Crystals that contain tin: volume per atom, maximum zone-centre phonon frequency without LO shift, band gap and minimum optical phonon frequency

Below you will find 8 crystals that contain tin, each with its volume per atom, maximum zone-centre phonon frequency without LO shift, band gap and minimum optical phonon frequency as calculated in the unnamed plane-wave code with r2SCAN.

```
crystal    structure  volume per atom (Å³)  max. phonon at Γ, no LO shift (cm⁻¹)  band gap (eV)  min. optical phonon at Γ (cm⁻¹)
Mg2SnO4         Pbam                11.092                                   704            3.7                            111.8
MgSnAsP   I2_12_12_1                26.282                                   338            1.4                             79.2
Si5Sn           P3m1                22.361                                   493            0.2                             71.9
AuPdSnSb        P3m1                21.776                                   179            0.0                             62.0
Sn7C           P-43m                29.737                                   427            0.0                             44.5
CdSn4Te5          I4                31.406                                   106            0.0                            -25.6
BaSn3     Cu3Au type                30.662                                   133            0.0                            -83.1
SnO2          P2_1/c                13.884                                   830            1.1                           -135.1
```

On the whole, the maximum zone-centre phonon frequency without LO shift goes up with the band gap: where the band gap is larger, the maximum zone-centre phonon frequency without LO shift is mostly higher too. The tendency does not hold for MgSnAsP and Si5Sn. Although MgSnAsP has a larger band gap (1.4 eV against 0.2 eV), its maximum zone-centre phonon frequency without LO shift (338 cm⁻¹) is lower than that of Si5Sn (493 cm⁻¹). A negative number in the frequency column should be read as an imaginary frequency. Where one appears, the structure cannot be stable in this form.